## Data on density of states near the Fermi level, density, minimum optical phonon frequency and maximum zone-centre phonon frequency without LO shift for crystals of space group Cmmm

We report the calculated density of states near the Fermi level, density, minimum optical phonon frequency and maximum zone-centre phonon frequency without LO shift of 8 crystals of space group Cmmm. All values come from r2SCAN runs in GPAW.

| crystal | DOS within 0.2 eV of the Fermi level (states/eV per atom) | density (g/cm³) | min. optical phonon at Γ (cm⁻¹) | max. phonon at Γ, no LO shift (cm⁻¹) |
|---|---|---|---|---|
| TiAl3 | 0.5 | 3.349 | 98.7 | 371 |
| NbAl3 | 0.5 | 4.433 | 47.4 | 362 |
| AlMo | 0.5 | 6.731 | 91.7 | 368 |
| TiMo | 1.1 | 7.532 | 167.3 | 236 |
| NbMo | 0.6 | 9.399 | 195.4 | 246 |
| AlW | 0.4 | 11.489 | 61.9 | 364 |
| TaCr | 0.8 | 12.979 | 212.0 | 237 |
| TaW | 0.7 | 17.948 | 142.6 | 192 |

In most cases, the density is lower where the maximum zone-centre phonon frequency without LO shift is higher. Compared with TiMo, AlW has a higher maximum zone-centre phonon frequency without LO shift, 364 cm⁻¹ against 236 cm⁻¹, and nevertheless a higher density, 11.489 g/cm³ against 7.532 g/cm³. With similar maximum zone-centre phonon frequencies without LO shift of 371 cm⁻¹ and 364 cm⁻¹, TiAl3 and AlW still differ markedly in density: 3.349 g/cm³ against 11.489 g/cm³.